# Calculated electron affinity, band gap and ionisation energy for a set of films that contain oxygen

Calculations with GPAW 26.7.0 at the WC level supply the electron affinity, band gap and ionisation energy of the 9 films that contain oxygen assembled in the table. Before these calculations, all structures were relaxed using PBEsol.

| crystal | crystal structure | film | electron affinity (eV) | band gap (eV) | ionisation energy (eV) |
|---|---|---|---|---|---|
| Ga2O3(100) | C2/m | 6.0 Å | 5.09 | 2.18 | 7.269 |
| Ta2O5(010) | Cmmm | 13.0 Å | 4.97 | 0.70 | 5.670 |
| SiO2(001) | P4_12_12 | 7.0 Å | 4.42 | 3.66 | 8.080 |
| InCu3O2(0001) | R-3m | 6.5 Å | 3.74 | 1.04 | 4.777 |
| LiGaO2(11-20) | R-3m | 5.8 Å | 3.49 | 2.55 | 6.042 |
| ScAuO2(10-10) | P6_3/mmc | 11.2 Å | 3.34 | 1.93 | 5.265 |
| ZrO2(110) | – | 7 Å, Zr at the surface | 2.89 | 3.05 | 5.944 |
| HfO2(101) | P4_2/nmc | 11.7 Å | 2.65 | 4.17 | 6.818 |
| KBrO3(11-20) | R3m | 8.9 Å | 2.44 | 4.13 | 6.575 |

Taken together, the entries show the band gap falling as the electron affinity grows in most cases, so that a larger electron affinity mostly goes with a smaller band gap. One pair that goes against it is SiO2(001) and ScAuO2(10-10). Although SiO2(001) has the larger electron affinity, 4.42 eV compared with 3.34 eV, its band gap of 3.66 eV is larger than the 1.93 eV of ScAuO2(10-10). The electron affinity spans the range from 2.44 eV for KBrO3(11-20) to 5.09 eV for Ga2O3(100).